### Films that contain phosphorus, band gap, ionisation energy and electron affinity

This entry collects band gap, ionisation energy and electron affinity of 10 films that contain phosphorus. We calculated everything with vdW-DF-cx, using SIESTA. The crystal structures were relaxed beforehand with PBEsol.

| crystal | crystal structure | film | band gap (eV) | ionisation energy (eV) | electron affinity (eV) |
|---|---|---|---|---|---|
| TaPO5(100) | P4/nmm | 6.5 Å | 2.90 | 7.93 | 5.033 |
| Al3As2P(11-20) | P3m1 | 4.0 Å | 2.06 | 5.65 | 3.590 |
| Al2AsP(11-20) | R3m | 7.9 Å | 1.23 | 5.45 | 4.229 |
| Ga3AsP2(100) | Cmc2_1 | 5.8 Å | 0.99 | 5.41 | 4.417 |
| AlGa4P5(11-20) | R3m | 5.8 Å | 0.36 | 5.34 | 4.981 |
| In5SbP4(11-20) | R3m | 6.4 Å | 0.49 | 4.98 | 4.482 |
| B2PN(11-20) | R3m | 8.7 Å | 0.20 | 4.86 | 4.662 |
| Mg2Be4P3N(010) | Cm | 5.3 Å | 0.66 | 4.81 | 4.147 |
| BPC2(110) | P222_1 | 5.7 Å | 0.21 | 4.81 | 4.600 |
| Mg3P2(11-20) | P-3m1 | 10.3 Å | 0.92 | 4.25 | 3.323 |

Roughly speaking, band gap follows ionisation energy: a higher ionisation energy mostly goes with a larger band gap. Compare AlGa4P5(11-20) with Mg3P2(11-20): ionisation energy is 5.34 eV and 4.25 eV, band gap is 0.36 eV and 0.92 eV. So AlGa4P5(11-20) has the higher ionisation energy but the smaller band gap. The band gap of TaPO5(100) is largest in the table at 2.90 eV, while that of B2PN(11-20) is smallest at 0.20 eV.